We calculated the band gap and formation energy of 14 crystals that contain oxygen with PBE, using Quantum ESPRESSO, and collected the results in the table below.

| crystal | band gap (eV) | formation energy (eV/atom) |
|---|---|---|
| TaWCO (P3m1) | 0.000 | -0.48 |
| Li2NiAuO4 (I-4m2) | 0.000 | -0.92 |
| Zn2HgO3 (C2) | 0.000 | -0.96 |
| Co2SiO4 (spinel) | 0.000 | -1.52 |
| TaPb2BiO6 (I4/m) | 1.491 | -1.70 |
| YAlBi2O6 (P4/mmm) | 0.000 | -1.76 |
| AlGa5In2O12 (P1) | 1.865 | -1.88 |
| Sr2FeOsO6 (Fm-3m) | 0.000 | -1.91 |
| Y2AlBiO6 (Fm-3m) | 0.327 | -2.13 |
| HfSnO4 (I4_1/amd) | 2.445 | -2.29 |
| BaAl2SnO6 (Imm2) | 1.010 | -2.33 |
| LiTi2BiO6 (P4/mmm) | 2.022 | -2.34 |
| Sc2Ga2SiO8 (C2/m) | 3.042 | -2.63 |
| Sr2ScVO6 (I4/m) | 1.452 | -2.95 |

The data showed a general tendency for the formation energy to be lower where the band gap was larger. The comparison of HfSnO4 with Sr2ScVO6 ran counter to this: a band gap of 2.445 eV against 1.452 eV came with a formation energy of -2.29 eV/atom against -2.95 eV/atom, so the formation energy of HfSnO4 was higher.

It is known that band gaps from PBE tend to be smaller than measured band gaps. The calculations did not show that all of the crystals can be prepared. Some of them exist only on paper.